Below are 12 point defects in crystals that contain selenium. For each, the gap between filled and empty levels and defect formation energy were calculated. The calculations used r2SCAN+D3(BJ) in GPAW.

| crystal | crystal structure | defect | gap between filled and empty levels (eV) | defect formation energy (eV) |
|---|---|---|---|---|
| Hf4TeSe7 | Pm | Hf vacancy (site 4 of 4), cell of 23 atoms | 0.0 | 7.121 |
| Bi2Sb2Te5Se | R3m | Se-on-Bi antisite (site 2 of 2), cell of 30 atoms | 0.0 | 1.676 |
| Mo2Se3S | P-6m2 | Se vacancy (site 1 of 3), cell of 35 atoms | 0.3 | 3.033 |
| Sb2Te2Se | Cm | Te-on-Se antisite (6-fold site), cell of 30 atoms | 0.3 | 0.368 |
| TiSnSe2S2 | P3m1 | S-on-Sn antisite, cell of 24 atoms | 0.4 | 2.622 |
| GeSnSe3S | P3m1 | Sn-on-Ge antisite, cell of 24 atoms | 0.4 | -0.725 |
| W2TeSe2S | P3m1 | Se vacancy (site 1 of 2), cell of 23 atoms | 0.5 | 3.222 |
| W4SeS7 | Cm | S vacancy (site 5 of 7), cell of 23 atoms | 0.6 | 3.545 |
| Hf2Se3S | P3m1 | Se-on-S antisite, cell of 24 atoms | 0.7 | 0.511 |
| W2Se3S | P-6m2 | Se-on-S antisite, cell of 36 atoms | 0.7 | 0.478 |
| ZrSnSeS3 | P3m1 | S-on-Sn antisite, cell of 24 atoms | 0.8 | 3.255 |
| Ga2SeS | R3m | S vacancy, cell of 27 atoms | 0.9 | 3.610 |

Here the defect formation energy does not follow the gap between filled and empty levels in any clear pattern.

The defects considered are neutral. Energies use the pure elements as the source and sink of atoms.